Calculated defect formation energy, maximum shift of a host atom and outward shift of the neighbours of point defects in crystals that contain molybdenum

All defect formation energy, maximum shift of a host atom and outward shift of the neighbours values in the following table come from PBE+D3(BJ) calculations in VASP 6.6.1. The table covers 17 point defects in crystals that contain molybdenum.

\begin{tabular}{lrrrrr}
\hline
crystal & crystal structure & defect & defect formation energy (eV) & max. shift of a host atom (Å) & mean outward shift of neighbours (Å) \\
\hline
WMoO4 & P-6m2 & Mo-on-W antisite, cell of 24 atoms & -0.05 & 0.013 & 0.007 \\
WMoP2Cl2 & P3m1 & Mo-on-W antisite, +2.25\% biaxial strain in the (0001) plane, cell of 24 atoms & -0.43 & 0.014 & -0.001 \\
W3MoSe4S4 & Pmm2 & Se-on-S antisite (site 1 of 2), cell of 24 atoms & 0.55 & 0.027 & 0.026 \\
Mo2Se3S & P3m1 & S vacancy, −1\% biaxial strain in the (0001) plane, cell of 23 atoms & 3.51 & 0.035 & -0.026 \\
W3MoSe7S & P3m1 & S-on-Se antisite (site 7 of 7), cell of 36 atoms & -0.50 & 0.036 & -0.036 \\
TaMoSe2S2 & P3m1 & Se-on-S antisite (next to 3 Ta), cell of 24 atoms & 0.63 & 0.044 & 0.043 \\
MoSeS & P-6m2 & Mo vacancy (next to 6 S), cell of 23 atoms & 6.83 & 0.045 & 0.015 \\
Ta2WMoS8 & Pmm2 & S vacancy (next to 2 Mo and 1 Ta), cell of 23 atoms & 3.29 & 0.048 & -0.013 \\
VMoTe2S2 & P3m1 & Mo-on-V antisite, cell of 24 atoms & 0.38 & 0.048 & 0.048 \\
WMo3Se2S6 & P-6m2 & S vacancy (site 2 of 3), cell of 35 atoms & 3.34 & 0.074 & 0.000 \\
ZrMoTeS3 & P3m1 & Zr-on-Mo antisite, cell of 24 atoms & -1.63 & 0.092 & 0.086 \\
Mo4Se3S5 & P3m1 & S-on-Mo antisite (site 4 of 4), cell of 36 atoms & 5.60 & 0.121 & 0.066 \\
W2Mo2Se3S5 & Pm & Se-on-Mo antisite (next to 5 S and 1 Se), cell of 24 atoms & 5.96 & 0.132 & 0.074 \\
TiMoSe3S & P3m1 & Se-on-Mo antisite, cell of 24 atoms & 4.84 & 0.206 & 0.114 \\
NbMoSe2S2 & P3m1 & Se-on-Mo antisite, cell of 24 atoms & 5.01 & 0.215 & 0.109 \\
NbMoSe4 & P-3m1 & Se vacancy (site 3 of 4), cell of 35 atoms & 2.74 & 0.228 & 0.152 \\
Ta2Mo2Se3S5 & Pm & Mo vacancy (next to 5 S and 1 Se), cell of 23 atoms & 4.68 & 0.635 & 0.111 \\
\hline
\end{tabular}

I see a tendency for maximum shift of a host atom and outward shift of the neighbours to go up together, with some exceptions. Compare the S vacancy in Ta2WMoS8 with the Se-on-S antisite in W3MoSe4S4: with maximum shift of a host atom values of 0.048 Å and 0.027 Å, the maximum shift of a host atom of the S vacancy in Ta2WMoS8 is larger. Its outward shift of the neighbours, however, is smaller, at -0.013 Å against 0.026 Å. The largest outward shift of the neighbours in the table belongs to the Se vacancy in NbMoSe4 (0.152 Å), the smallest to the S-on-Se antisite in W3MoSe7S (-0.036 Å).